For 6 crystals that contain silicon, the density of states at the Fermi level, density of states near the Fermi level and mean nearest-neighbour distance were calculated with PBE using the unnamed code, and the results are given below.

| crystal | structure | DOS at the Fermi level (states/eV per atom) | DOS within 0.2 eV of the Fermi level (states/eV per atom) | mean nearest-neighbour distance (Å) |
|---|---|---|---|---|
| CoPtSiGe | Pm | 0.203 | 0.229 | 2.3833 |
| SiC | WC type | 0.284 | 0.285 | 2.0942 |
| Ni2SiGe | P2_1/m | 0.269 | 0.315 | 2.3162 |
| CoSi2 | fluorite | 0.350 | 0.351 | 2.3203 |
| NbSiSnC | P3m1 | 0.993 | 0.735 | 2.2033 |
| RuSi2 | fluorite | 0.896 | 0.772 | 2.4585 |

Crystals with a higher density of states near the Fermi level mostly had a higher density of states at the Fermi level as well. Against this tendency, the density of states at the Fermi level of Ni2SiGe (0.269 states/eV per atom) was lower than that of SiC (0.284 states/eV per atom), even though its density of states near the Fermi level was higher (0.315 states/eV per atom against 0.285 states/eV per atom).